### Volume per atom and density for crystals that contain antimony: calculated values

Here we have 15 crystals that contain antimony. Their volume per atom and density were computed with MACE-MPA-0, using MACE. The mean atomic mass simply comes from the formula and is not an output of the calculations.

```
crystal      structure  volume per atom (Å³)  mean atomic mass (u)  density (g/cm³)
Bi3SbTe3Se3         Cm                 33.31                 136.8            6.822
Al2InSb3          P3m1                 31.83                  89.0            4.644
Al2BiSb            R3m                 31.45                  96.2            5.079
Al4In2Sb5N        P3m1                 28.55                  80.0            4.654
CaZrSb2           R-3m                 28.27                  93.7            5.504
RhSb3             Im-3                 25.67                 117.0            7.572
Ga5SbAs2P2          Cm                 23.52                  68.2            4.817
AlGa7Sb2P6          Pm                 23.03                  59.0            4.256
Zr10SiSb6As      P-31m                 21.20                  97.0            7.598
Na2Li4InSb        R-3m                 20.97                  38.8            3.072
Zr4Al2SbP           Pm                 19.40                  71.4            6.115
MnCuSb           I-4m2                 19.04                  80.1            6.986
Fe2SbSe          P-6m2                 16.43                  78.1            7.895
Ba2NbSbO6         Amm2                 16.02                  58.5            6.065
YSb5O12           R-3m                 14.19                  49.4            5.786
```

The volume per atom and the mean atomic mass move in the same direction for most of these crystals, with a larger volume per atom generally meaning a higher mean atomic mass. The tendency does not hold for Al4In2Sb5N compared with Zr10SiSb6As. Although the volume per atom of Al4In2Sb5N is larger, at 28.55 Å³ against 21.20 Å³, its mean atomic mass of 80.0 u is lower than the 97.0 u of Zr10SiSb6As. The same thing happens with Al2InSb3 and RhSb3. Here Al2InSb3 has the larger volume per atom, 31.83 Å³ against 25.67 Å³, yet its mean atomic mass is lower: 89.0 u for Al2InSb3 and 117.0 u for RhSb3. For Zr10SiSb6As the volume per atom is 21.20 Å³, for Na2Li4InSb it is 20.97 Å³, which is nearly the same. The mean atomic mass, however, is 97.0 u for Zr10SiSb6As and 38.8 u for Na2Li4InSb. The volume per atom runs from 14.19 Å³ for YSb5O12 up to 33.31 Å³ for Bi3SbTe3Se3.